Below are effective electron mass, effective hole mass and volume per atom for 7 crystals of space group C2/m. All numbers come from our own PBE calculations in VASP 6.6.1.

| crystal | electron mass (mₑ) | hole mass (mₑ) | volume per atom (Å³) |
|---|---|---|---|
| Li2AgH3 | 0.13 | 0.1 | 9.075 |
| Mg8ZnCdO10 | 0.32 | 2.1 | 10.107 |
| Ge3SnO8 | 0.19 | 1.4 | 10.434 |
| MgSnC2N4 | 0.35 | 0.4 | 13.683 |
| NaCrS2 | 0.67 | 1.9 | 17.937 |
| Ba2YCu5S6 | 0.57 | 0.7 | 20.573 |
| CsLi2AuS2 | 0.56 | 1.6 | 32.513 |

Among these crystals, CsLi2AuS2 shows the largest volume per atom (32.513 Å³), while Li2AgH3 shows the smallest (9.075 Å³). The table shows the effective electron mass mostly following the volume per atom: larger volume per atom, larger effective electron mass. Not every pair follows the pattern. For CsLi2AuS2 and NaCrS2, the volumes per atom are 32.513 Å³ and 17.937 Å³, so CsLi2AuS2 has the larger volume per atom, yet the effective electron masses are 0.56 mₑ and 0.67 mₑ, and the effective electron mass of CsLi2AuS2 is the smaller one. We split the table: 3 crystals contain sulfur and average 23.674 Å³ for the volume per atom, the remaining ones 10.825 Å³.